Mean nearest-neighbour distance and density of states near the Fermi level for a set of crystals of three elements

The table below gives mean nearest-neighbour distance and density of states near the Fermi level for 8 crystals of three elements, calculated with PBE using the unnamed plane-wave code. The mean atomic mass is included for reference. It follows from the formula and involves no calculation of the crystal.

```
crystal    structure  mean nearest-neighbour distance (Å)  DOS within 0.2 eV of the Fermi level (states/eV per atom)  mean atomic mass (u)
MnFe2Co         P2/m                               2.4428                                                      1.225                  56.4
Ti2NbO6        P-3m1                               2.0525                                                      0.589                  31.6
HfTi3Si4        Pmm2                               2.6226                                                      0.518                  54.3
Zr2MoN3         Immm                               2.2352                                                      0.424                  53.4
LiHg2Si2      P4/mbm                               2.5976                                                      0.400                  92.9
Pt3Te4Se2         Cm                               2.6406                                                      0.337                 139.3
In3Cu2Ag5         Pm                               2.7601                                                      0.335                 101.1
Ta2CrB2       P4/mbm                               2.1802                                                      0.301                  87.1
```

Of the crystals listed, In3Cu2Ag5 has the largest mean nearest-neighbour distance (2.7601 Å) and Ti2NbO6 the smallest (2.0525 Å). As a rule, the mean atomic mass is higher where the mean nearest-neighbour distance is larger. This is a tendency, not a strict law.

HfTi3Si4 and Ta2CrB2 are an example where the tendency fails: the mean nearest-neighbour distance of HfTi3Si4 is larger (2.6226 Å against 2.1802 Å), and still its mean atomic mass, 54.3 u, is lower than the 87.1 u found for Ta2CrB2. HfTi3Si4 (2.6226 Å) and Pt3Te4Se2 (2.6406 Å) are close in mean nearest-neighbour distance, but their mean atomic masses differ clearly, at 54.3 u and 139.3 u.